# Computed Fermi velocity and formation energy, crystals of space group P3m1

This data set lists the Fermi velocity and formation energy of 8 crystals of space group P3m1. All values were calculated with PBEsol in Quantum ESPRESSO.

| crystal | mean Fermi velocity (×10⁵ m/s) | formation energy (eV/atom) |
|---|---|---|
| PtTeS | 4.95 | -0.348 |
| NbWMo | 7.70 | -0.079 |
| CoNiCu2 | 3.27 | 0.056 |
| HfMoN | 5.83 | -0.928 |
| AlRhRu | 3.85 | -0.315 |
| TaVC | 2.60 | -0.549 |
| AlSbAsP | 4.98 | 0.020 |
| NiCuSbAs | 6.79 | -0.136 |

At 0.056 eV/atom, the formation energy of CoNiCu2 is the highest in the table, whereas that of HfMoN, at -0.928 eV/atom, is the lowest. Across these entries, Fermi velocity does not follow formation energy in any obvious way.